For 10 crystals that contain indium, the table shows density and volume per atom. These are results of SevenNet-0 calculations run in SevenNet. The column of mean atomic mass needs no calculation, only the formula.

\begin{tabular}{lrrrr}
\hline
crystal & structure & density (g/cm³) & volume per atom (Å³) & mean atomic mass (u) \\
\hline
InBi2 & P6/mmm & 9.4 & 31.3 & 178 \\
VInO4 & P2/c & 5.5 & 11.6 & 38 \\
InAuPd & half-Heusler & 10.7 & 21.5 & 139 \\
GaIn2SbAs2 & P3m1 & 5.3 & 29.8 & 95 \\
LiInO & P4/mmm & 5.5 & 13.9 & 46 \\
AlIn3N4 & R3m & 6.0 & 14.7 & 53 \\
ScInCu2 & Heusler & 7.2 & 16.5 & 72 \\
In3As2N & P3m1 & 5.7 & 24.6 & 85 \\
InSb & Pmna & 6.8 & 29.1 & 118 \\
ZnInNiSn & P3m1 & 7.6 & 19.5 & 89 \\
\hline
\end{tabular}

On the whole, the mean atomic mass is higher where the volume per atom is larger. Not every pair follows the tendency. GaIn2SbAs2 has a larger volume per atom than InAuPd (29.8 Å³ and 21.5 Å³), but its mean atomic mass is lower (95 u and 139 u).